Covered here: 10 crystals of space group R3, each with its volume per atom and effective hole mass as calculated by PBE in Quantum ESPRESSO 7.5.

| crystal | volume per atom (Å³) | hole mass (mₑ) |
|---|---|---|
| Ag6BiSbSe6 | 25.7 | 0.474 |
| MgTeO | 17.6 | 0.596 |
| NaLiNb2Se6 | 24.0 | 0.668 |
| NaLiTaNbS6 | 20.8 | 1.088 |
| Sc2AlInO6 | 11.3 | 1.672 |
| Li2ZrMoO6 | 11.0 | 2.149 |
| Nb2PbO6 | 14.3 | 2.219 |
| Sc3Ga2InN6 | 13.8 | 2.221 |
| Zn2GeSnO6 | 11.1 | 2.339 |
| MgZnSiGeO6 | 9.7 | 2.903 |

Across the table, volume per atom mostly falls as effective hole mass increases, so a larger effective hole mass tends to mean a smaller volume per atom. Nb2PbO6 and Sc2AlInO6 run against this tendency: Nb2PbO6 has the larger effective hole mass of the two (2.219 mₑ against 1.672 mₑ), yet its volume per atom is larger (14.3 Å³ against 11.3 Å³).

Ag6BiSbSe6 has the largest volume per atom in the table, at 25.7 Å³, and MgZnSiGeO6 the smallest, at 9.7 Å³. Crystals that contain oxygen, 6 in all, reach a mean volume per atom of 12.5 Å³. The remaining ones come to 21.1 Å³.